The table below gives Fermi velocity, mean nearest-neighbour distance and density of states near the Fermi level for 8 crystals of space group P-6m2, calculated with PBE using Quantum ESPRESSO 7.5. The mean atomic mass is included for reference. It follows from the formula and involves no calculation of the crystal.

<table>
<tr><th>crystal</th><th>mean Fermi velocity (×10⁵ m/s)</th><th>mean nearest-neighbour distance (Å)</th><th>DOS within 0.2 eV of the Fermi level (states/eV per atom)</th><th>mean atomic mass (u)</th></tr>
<tr><td>PtRh3</td><td>3.3</td><td>2.7029</td><td>1.924</td><td>126</td></tr>
<tr><td>AlCo2Ni</td><td>1.9</td><td>2.4817</td><td>1.131</td><td>51</td></tr>
<tr><td>CoCu3</td><td>4.3</td><td>2.5250</td><td>0.665</td><td>62</td></tr>
<tr><td>VWN2</td><td>4.3</td><td>2.1258</td><td>0.494</td><td>66</td></tr>
<tr><td>MgPb3</td><td>10.7</td><td>3.3190</td><td>0.490</td><td>161</td></tr>
<tr><td>Cu2SnSb</td><td>8.1</td><td>2.6459</td><td>0.403</td><td>92</td></tr>
<tr><td>MnBC</td><td>4.8</td><td>1.8803</td><td>0.306</td><td>26</td></tr>
<tr><td>Sn2TeSe</td><td>5.7</td><td>3.1060</td><td>0.153</td><td>111</td></tr>
</table>

The largest mean nearest-neighbour distance here is that of MgPb3, 3.3190 Å, and the smallest is that of MnBC, 1.8803 Å. As a rule, the mean nearest-neighbour distance is larger where the mean atomic mass is higher. This is a tendency, not a strict law. PtRh3 and Sn2TeSe are an example where the tendency fails: the mean atomic mass of PtRh3 is higher (126 u against 111 u), and still its mean nearest-neighbour distance, 2.7029 Å, is smaller than the 3.1060 Å found for Sn2TeSe.